## Calculated gap between filled and empty levels and distance to the site's neighbours of sulfur-doped crystals that contain selenium

The table lists the gap between filled and empty levels and distance to the site's neighbours of 15 sulfur-doped crystals that contain selenium, calculated with PBE in VASP.

| crystal | crystal structure | defect | gap between filled and empty levels (eV) | mean distance to neighbours (Å) |
|---|---|---|---|---|
| Na5H7Se4O18 | P-1 | S-doped, cell of 34 atoms | 3.60 | 1.50 |
| La2SeO2 | P-3m1 | S-doped, cell of 30 atoms | 2.44 | 3.10 |
| MgCd2Se3 | P3m1 | S-doped, cell of 24 atoms | 1.00 | 2.58 |
| Tl3AsSe3 | R3m | S-doped, cell of 28 atoms | 0.93 | 2.26 |
| Sb2Te2Se | – | S-doped, sheet, cell of 35 atoms | 0.79 | 2.71 |
| Zn3CdTeSe3 | Pmm2 | S-doped, cell of 32 atoms | 0.72 | 2.49 |
| Y4MgZnSe8 | F-43m | S-doped, cell of 28 atoms | 0.70 | 2.69 |
| As2Se3 | – | S-doped, sheet, cell of 30 atoms | 0.66 | 2.49 |
| MgHgSe2 | P-4m2 | S-doped, cell of 32 atoms | 0.57 | 2.55 |
| PbSe | rock salt | S-doped, cell of 32 atoms | 0.41 | 3.05 |
| Ge2SnTe2Se | P3m1 | S-doped, cell of 24 atoms | 0.31 | 2.53 |
| CuBiSeO | P4/nmm | S-doped, cell of 32 atoms | 0.31 | 2.38 |
| Cd2TeSe | R3m | S-doped, cell of 28 atoms | 0.15 | 2.62 |
| HgCdSe2 | P3m1 | S-doped, cell of 36 atoms | 0.00 | 2.60 |
| Li4PbSe2I2 | P4/mmm | S-doped, cell of 36 atoms | 0.00 | 2.59 |

The 3 crystals that contain oxygen have a mean gap between filled and empty levels of 2.12 eV, the others one of 0.52 eV. The distance to the site's neighbours does not follow the gap between filled and empty levels in any recognisable way within this table.